**Maximum zone-centre phonon frequency without LO shift and elastic constant C13 in a set of crystals that contain thallium**

We list 13 crystals that contain thallium in the table below. Each row shows the maximum zone-centre phonon frequency without LO shift and elastic constant C13 of one crystal. These values were computed with PET-MAD-S 1.6 in UPET.

| crystal | structure | max. phonon at Γ, no LO shift (cm⁻¹) | C13 (GPa) |
|---|---|---|---|
| Na2TlBC2 | P-6m2 | 784.08 | 9.1 |
| InTl3C3 | P-6m2 | 569.19 | 31.9 |
| RbMg2TlF6 | P4/mmm | 434.52 | 43.3 |
| AlGaTlSb3 | P3m1 | 314.54 | 26.3 |
| AlTlAs2 | P4/mmm | 248.88 | 33.6 |
| ZnTlGe | P6_3mc | 224.81 | 21.3 |
| CsTlBrF | P4mm | 221.52 | 10.6 |
| Tl5CuSe8 | P-42m | 195.92 | 23.4 |
| Y2TlAs3 | P-6m2 | 192.84 | 45.0 |
| KTlCl2 | P-3m1 | 151.16 | 14.1 |
| Lu2ScTl9 | P-3m1 | 132.10 | 38.4 |
| In5TlBi6 | P-4m2 | 122.11 | 32.6 |
| InTlBi2 | P4/mmm | 81.03 | 20.1 |

No clear link between the elastic constant C13 and the maximum zone-centre phonon frequency without LO shift appears in this table. Whether each of these crystals can be made is not shown by these calculations. Some have so far existed only on paper.